On the lattice parameter b, formation energy and lattice parameter a of crystals of space group Immm that contain selenium

The 12 crystals of space group Immm that contain selenium in the following table are characterised by their lattice parameter b, formation energy and lattice parameter a, each value being the result of a calculation with PBEsol in SIESTA.

```
crystal	b (Å)	formation energy (eV/atom)	a (Å)
Y2Se3	5.628	-1.96	4.02
Lu2Se3	5.533	-1.83	3.93
Sc2Se3	5.355	-1.77	3.78
Mg3Te2Se	5.805	-0.99	4.09
Zn3Se2S	5.184	-0.54	3.64
CdPb2TeSe2	6.098	-0.47	4.31
In2Se3	5.710	-0.44	3.90
ZnPb2TeSe2	6.012	-0.40	4.18
HgPb2TeSe2	6.064	-0.39	4.35
Cd3Te2Se	5.905	-0.32	4.14
Zn3Te2Se	5.576	-0.21	3.90
BiSbSe3	5.932	-0.13	3.96
```

Of the crystals listed, CdPb2TeSe2 has the largest lattice parameter b, 6.098 Å, and Zn3Se2S the smallest, at 5.184 Å. The lattice parameter a and the lattice parameter b tend to go together: where the lattice parameter a is larger, the lattice parameter b is mostly larger as well. Compare Mg3Te2Se and BiSbSe3. Although the lattice parameter a of Mg3Te2Se is larger (4.09 Å against 3.96 Å), its lattice parameter b (5.805 Å) is smaller than the 5.932 Å of BiSbSe3. The 3 crystals that contain lead have a mean lattice parameter b of 6.058 Å, whereas the others average 5.625 Å.

It should be kept in mind that such calculations say nothing about whether every one of these crystals can be made. Some exist only on paper.